# Calculated maximum zone-centre phonon frequency without LO shift, mean nearest-neighbour distance and band gap of crystals of space group Cc

Calculations with PBE, carried out in VASP, provide the maximum zone-centre phonon frequency without LO shift, mean nearest-neighbour distance and band gap of the 6 crystals of space group Cc listed in the table below.

```json
[
  {"crystal": "SiO2", "max. phonon at Γ, no LO shift (cm⁻¹)": 1210.12, "mean nearest-neighbour distance (Å)": 1.6213, "band gap (eV)": 5.5},
  {"crystal": "BaSbCl", "max. phonon at Γ, no LO shift (cm⁻¹)": 116.17, "mean nearest-neighbour distance (Å)": 2.9559, "band gap (eV)": 0.2},
  {"crystal": "HfGeN2O", "max. phonon at Γ, no LO shift (cm⁻¹)": 855.48, "mean nearest-neighbour distance (Å)": 1.8405, "band gap (eV)": 3.3},
  {"crystal": "Ge2CSO", "max. phonon at Γ, no LO shift (cm⁻¹)": 848.12, "mean nearest-neighbour distance (Å)": 1.9196, "band gap (eV)": 1.5},
  {"crystal": "Si2Ge3Sn", "max. phonon at Γ, no LO shift (cm⁻¹)": 383.83, "mean nearest-neighbour distance (Å)": 2.4566, "band gap (eV)": 0.4},
  {"crystal": "SnCO4", "max. phonon at Γ, no LO shift (cm⁻¹)": 1160.27, "mean nearest-neighbour distance (Å)": 1.6035, "band gap (eV)": 1.7}
]
```

As a general tendency, rather than a rule, the crystals with a larger band gap are also those with a higher maximum zone-centre phonon frequency without LO shift. Compared with SnCO4, HfGeN2O has the larger band gap (3.3 eV against 1.7 eV) and nevertheless the lower maximum zone-centre phonon frequency without LO shift (855.48 cm⁻¹ against 1160.27 cm⁻¹), contrary to the tendency. Among these crystals, the band gap is largest for SiO2 (5.5 eV) and smallest for BaSbCl (0.2 eV).